Calculated substitution energy and density of states near the Fermi level for gallium-doped crystals

Calculations with PBEsol in the unnamed plane-wave code give the substitution energy and density of states near the Fermi level shown here. The set holds 12 gallium-doped crystals.

```
crystal   crystal structure                      defect  substitution energy (eV)  DOS within 0.4 eV of the Fermi level (states/eV per atom)
Ti                      hcp  Ga-doped, cell of 36 atoms                    -1.155                                                      1.245
Nb3Sn                 Pm-3n  Ga-doped, cell of 32 atoms                     0.120                                                      1.167
Ti8Si7Ge               Pmmm  Ga-doped, cell of 32 atoms                     0.228                                                      0.594
W2B                  I4/mcm  Ga-doped, cell of 24 atoms                     2.380                                                      0.558
Ti2AlN             P6_3/mmc  Ga-doped, cell of 32 atoms                    -0.185                                                      0.440
MnCo2Ge             Heusler  Ga-doped, cell of 32 atoms                    -0.020                                                      0.416
TaGe2                P6_222  Ga-doped, cell of 27 atoms                    -0.124                                                      0.319
CaSb2                  Cmcm  Ga-doped, cell of 24 atoms                     0.430                                                      0.312
Ru2B3              P6_3/mmc  Ga-doped, cell of 40 atoms                     2.186                                                      0.248
HfSi2                  Cmcm  Ga-doped, cell of 30 atoms                     0.035                                                      0.223
Ge11Sn5                Pmm2  Ga-doped, cell of 32 atoms                    -0.023                                                      0.122
Si4GeC3                  Pm  Ga-doped, cell of 32 atoms                    -0.484                                                      0.079
```

No clear link between density of states near the Fermi level and substitution energy appears here.

For these defects, the charge is zero. Their energies are given for exchange of atoms with the pure elements.